Calculated distance to the site's neighbours, substitution energy and change in volume per atom for lanthanum-doped crystals

We calculated the distance to the site's neighbours, substitution energy and change in volume per atom of 7 lanthanum-doped crystals with MACE-MPA-0, using MACE. The table collects the results.

```
crystal  crystal structure                                                                defect  mean distance to neighbours (Å)  substitution energy (eV)  change in volume (%)
ThSbTe              P4/nmm                                            La-doped, cell of 24 atoms                            3.333                    -0.839                   0.5
MgZn2O3                 Cm                                            La-doped, cell of 36 atoms                            2.283                    -0.174                   4.6
Sr4As2O             I4/mmm                                            La-doped, cell of 35 atoms                            2.767                     0.056                  -0.2
MgZn3O4               P3m1                                            La-doped, cell of 32 atoms                            2.256                     0.345                   5.4
Pa                     fcc                                            La-doped, cell of 27 atoms                            3.308                     0.886                   0.6
HfO2              P4_2/nmc  La-doped, +0.75% biaxial strain in the (001) plane, cell of 24 atoms                            2.365                     2.129                   6.7
W                      bcc                                            La-doped, cell of 32 atoms                            2.842                     4.203                   2.2
```

Crystals with a larger distance to the site's neighbours mostly have a smaller change in volume per atom. La-doped Pa and La-doped Sr4As2O go against this. La-doped Pa has the larger distance to the site's neighbours, 3.308 Å to 2.767 Å, while its change in volume per atom of 0.6 % is larger than the -0.2 % of La-doped Sr4As2O.

If we group by whether the crystals contain oxygen, the 4 that do average 4.1 % in change in volume per atom, and the others 1.1 %. The change in volume per atom ranges from -0.2 % for La-doped Sr4As2O up to 6.7 % for La-doped HfO2. Defect energies refer to neutral defects, with atoms exchanged against the pure elements.